The maximum shift of a host atom, maximum gap near the Fermi level, defect formation energy and outward shift of the neighbours of magnesium vacancies in crystals that contain sulfur

We calculated the maximum shift of a host atom, maximum gap near the Fermi level, defect formation energy and outward shift of the neighbours for 9 magnesium vacancies in crystals that contain sulfur with PBEsol in VASP, and the results are listed below.

```json
[
  {"crystal": "Mg4Se3S", "crystal structure": "Pm", "defect": "Mg vacancy (site 4 of 4), cell of 31 atoms", "max. shift of a host atom (Å)": 0.204, "max. gap near the Fermi level (eV)": 2.30, "defect formation energy (eV)": 5.284, "mean outward shift of neighbours (Å)": -0.167},
  {"crystal": "MgSc2S4", "crystal structure": "spinel", "defect": "Mg vacancy, cell of 27 atoms", "max. shift of a host atom (Å)": 0.050, "max. gap near the Fermi level (eV)": 1.58, "defect formation energy (eV)": 5.271, "mean outward shift of neighbours (Å)": 0.004},
  {"crystal": "Mg3ZnS4", "crystal structure": "Cmmm", "defect": "Mg vacancy (site 2 of 2), cell of 31 atoms", "max. shift of a host atom (Å)": 0.133, "max. gap near the Fermi level (eV)": 1.10, "defect formation energy (eV)": 5.225, "mean outward shift of neighbours (Å)": 0.046},
  {"crystal": "Mg3ZnS3O", "crystal structure": "Amm2", "defect": "Mg vacancy (next to 2 O), cell of 31 atoms", "max. shift of a host atom (Å)": 0.460, "max. gap near the Fermi level (eV)": 2.45, "defect formation energy (eV)": 5.210, "mean outward shift of neighbours (Å)": 0.446},
  {"crystal": "Mg5ZnS6", "crystal structure": "Cmmm", "defect": "Mg vacancy (site 3 of 3), cell of 23 atoms", "max. shift of a host atom (Å)": 0.261, "max. gap near the Fermi level (eV)": 1.89, "defect formation energy (eV)": 5.103, "mean outward shift of neighbours (Å)": 0.073},
  {"crystal": "MgAg2SiS4", "crystal structure": "I-4", "defect": "Mg vacancy, cell of 31 atoms", "max. shift of a host atom (Å)": 0.213, "max. gap near the Fermi level (eV)": 1.80, "defect formation energy (eV)": 4.288, "mean outward shift of neighbours (Å)": -0.152},
  {"crystal": "Mg2Zn4Te3S3", "crystal structure": "P3m1", "defect": "Mg vacancy (site 2 of 2), cell of 35 atoms", "max. shift of a host atom (Å)": 0.273, "max. gap near the Fermi level (eV)": 0.57, "defect formation energy (eV)": 4.179, "mean outward shift of neighbours (Å)": -0.029},
  {"crystal": "MgS", "crystal structure": "P6_3mc", "defect": "Mg vacancy (site 1 of 2), cell of 31 atoms", "max. shift of a host atom (Å)": 0.335, "max. gap near the Fermi level (eV)": 2.55, "defect formation energy (eV)": 3.164, "mean outward shift of neighbours (Å)": 0.191},
  {"crystal": "Mg2SnPb3S6", "crystal structure": "P3m1", "defect": "Mg vacancy (site 1 of 2), cell of 35 atoms", "max. shift of a host atom (Å)": 0.332, "max. gap near the Fermi level (eV)": 0.22, "defect formation energy (eV)": 3.043, "mean outward shift of neighbours (Å)": 0.191}
]
```

As a general tendency, the maximum shift of a host atom is larger where the outward shift of the neighbours is larger. The trend is not followed by the Mg vacancy in MgSc2S4 and the Mg vacancy in Mg4Se3S. The outward shift of the neighbours of the Mg vacancy in MgSc2S4 is larger (0.004 Å, against -0.167 Å for the Mg vacancy in Mg4Se3S), while the maximum shift of a host atom of the Mg vacancy in MgSc2S4, at 0.050 Å, is smaller than the 0.204 Å of the Mg vacancy in Mg4Se3S. The largest outward shift of the neighbours belongs to the Mg vacancy in Mg3ZnS3O (0.446 Å), and the smallest to the Mg vacancy in Mg4Se3S (-0.167 Å). All defects here are neutral, and their energies are for atoms exchanged with the pure elements.